Table: density of states near the Fermi level and lattice parameter a for crystals of space group R32

For this entry we calculated the density of states near the Fermi level and lattice parameter a of 11 crystals of space group R32, using PBE as implemented in the unnamed code. We list the mean atomic mass for reference only, since it comes from the formula and not from the calculations.

```
crystal,DOS within 0.2 eV of the Fermi level (states/eV per atom),mean atomic mass (u),a (Å)
LaTiAl2O6,0.30,33.67,5.26
SrZrTi2O6,0.42,37.06,5.57
TiAl2BiO6,0.33,40.68,5.26
VInO3,0.48,42.75,5.36
SrHfTi2O6,0.39,45.78,5.59
LaTi2BiO6,0.45,53.96,5.71
HfTi2PbO6,0.45,57.74,5.63
Zr3Mn3Bi2,1.06,107.06,7.86
In5Sn,0.52,115.47,5.96
Zr3W3Bi2,0.49,155.39,7.60
Hg5Sn,0.35,186.94,5.91
```

The highest density of states near the Fermi level belongs to Zr3Mn3Bi2, with 1.06 states/eV per atom, and the lowest density of states near the Fermi level to LaTiAl2O6, with 0.30 states/eV per atom. On the whole, the lattice parameter a goes up as the density of states near the Fermi level goes up. Expect some exceptions. Take VInO3 (density of states near the Fermi level 0.48 states/eV per atom, lattice parameter a 5.36 Å) and Hg5Sn (density of states near the Fermi level 0.35 states/eV per atom, lattice parameter a 5.91 Å). The first has the higher density of states near the Fermi level, but its lattice parameter a is smaller, which goes against the trend. The mean density of states near the Fermi level is 0.66 states/eV per atom among the 3 crystals that contain zirconium and 0.41 states/eV per atom among the rest.